The table summarizes the band gaps computed for 8 crystals of three elements, using the GLLB-SC method as implemented in GPAW 26.7.0. The crystal structures were not relaxed in these calculations but taken from a prior relaxation with LDA. The values of the mean atomic mass are derived from the composition alone and are not results of the calculations.

```
crystal,mean atomic mass (u),band gap (eV)
MgCd3O4 (P3m1),53.19,1.436
ZrHfS4 (Pmmn),66.33,1.724
Ag3SbS3 (R3c),77.36,0.919
ZnSnP2 (Aem2),61.51,1.353
ZnSnP2 (I-42d),61.51,1.813
LiZnSb (P6_3mc),64.69,0.788
GaBP2 (R3m),35.62,0.795
ZrHf3O8 (P-4m2),62.89,7.518
```

The upper end of the band gap range is occupied by ZrHf3O8 (7.518 eV) and the lower end by LiZnSb (0.788 eV). No clear relation between mean atomic mass and band gap is apparent in this set.